This step of the workflow collects the maximum zone-centre phonon frequency without LO shift, mean nearest-neighbour distance and elastic constant C12 of 16 crystals of three elements, each calculated with PET-OMat-S using UPET.

| crystal | max. phonon at Γ, no LO shift (cm⁻¹) | mean nearest-neighbour distance (Å) | C12 (GPa) |
|---|---|---|---|
| Mn2FeNi (P4mm) | 260.21 | 2.495 | -21.89 |
| Cd2AsCl (P3m1) | 202.04 | 2.649 | 35.26 |
| ScAl8Co4 (I4/mmm) | 415.59 | 2.528 | 69.94 |
| ReBC (P6_3mc) | 702.73 | 1.904 | 98.68 |
| Si7GeC8 (P3m1) | 903.66 | 1.902 | 99.97 |
| LuMnRh2 (Heusler) | 178.85 | 2.766 | 102.48 |
| GaAlN2 (R-3m) | 660.21 | 2.069 | 103.94 |
| Nb2MnCo3 (P6_3/mmc) | 357.19 | 2.509 | 118.77 |
| FePtSi4 (R-3m) | 369.26 | 2.328 | 121.40 |
| TiMoN (R3m) | 563.08 | 2.088 | 124.95 |
| Co2NiRh (P3m1) | 286.41 | 2.486 | 129.66 |
| ZnSnO3 (R-3) | 583.30 | 2.059 | 130.70 |
| TiAlPt2 (P4/mmm) | 326.00 | 2.687 | 135.28 |
| TiMoC (I-4m2) | 720.47 | 2.050 | 138.68 |
| TiCuW (P4/nmm) | 279.55 | 2.644 | 153.21 |
| ZrSi2N3 (P-3m1) | 658.70 | 2.011 | 161.32 |

For these crystals, the maximum zone-centre phonon frequency without LO shift does not follow the elastic constant C12 in any clear way. For Co2NiRh the elastic constant C12 is 129.66 GPa, and for ZnSnO3 it is 130.70 GPa, which is almost the same. The maximum zone-centre phonon frequency without LO shift, on the other hand, is 286.41 cm⁻¹ for Co2NiRh and 583.30 cm⁻¹ for ZnSnO3.

The elastic constant C12 ranges from -21.89 GPa for Mn2FeNi to 161.32 GPa for ZrSi2N3. If only the 3 crystals that contain manganese are considered, the mean elastic constant C12 is 66.45 GPa. The remaining crystals give a mean of 115.61 GPa.